## Calculated longitudinal speed of sound, mean nearest-neighbour distance and Debye temperature of crystals that contain tantalum

Each row of the table is one of 17 crystals that contain tantalum, with its longitudinal speed of sound, mean nearest-neighbour distance and Debye temperature as obtained from SevenNet-l3i5 calculations in SevenNet.

| crystal | longitudinal speed of sound (km/s) | mean nearest-neighbour distance (Å) | elastic Debye temperature (K) |
|---|---|---|---|
| LuTaO4 (Pmn2_1) | 5.0 | 1.94 | 244 |
| LuTaO4 (Pnc2) | 4.6 | 1.97 | 334 |
| HfTiTa2O8 (Cmm2) | 6.0 | 2.02 | 447 |
| Na3TaSb2O9 (P-3m1) | 7.4 | 2.14 | 618 |
| Na3Ta2SbO9 (P-3m1) | 7.3 | 2.15 | 584 |
| Ba2TaCoO6 (P4/mmm) | 5.3 | 2.16 | 419 |
| K2TaSbO6 (Fm-3m) | 7.3 | 2.17 | 602 |
| Ba2TaRuO6 (P4/mmm) | 5.8 | 2.17 | 429 |
| TaNb2CN2 (I4mm) | 6.5 | 2.18 | 487 |
| CsLiTa2O6 (P4/mmm) | 6.5 | 2.19 | 504 |
| Ta2Nb2CN3 (P-6m2) | 6.6 | 2.23 | 489 |
| TaNbC2 (Pmmn) | 7.0 | 2.23 | 568 |
| TaNb2C3 (I4/mmm) | 7.3 | 2.24 | 601 |
| Ta2Nb4Se15 (Cm) | 3.4 | 2.54 | 195 |
| TaAlFe2 (Heusler) | 5.9 | 2.56 | 382 |
| TaAs (NiAs type) | 4.8 | 2.63 | 324 |
| TaMnAlIr (F-43m) | 4.0 | 2.66 | 175 |

The Debye temperature mostly follows the longitudinal speed of sound, so that a higher longitudinal speed of sound tends to come with a higher Debye temperature. LuTaO4 (Pnc2) and LuTaO4 (Pmn2_1) are one counterexample. The longitudinal speed of sound of LuTaO4 (Pmn2_1) (5.0 km/s) is higher than that of LuTaO4 (Pnc2) (4.6 km/s), but the Debye temperature of LuTaO4 (Pmn2_1) (244 K) is lower than that of LuTaO4 (Pnc2) (334 K). The 3 crystals that contain antimony have a mean Debye temperature of 601 K, against 400 K for the rest.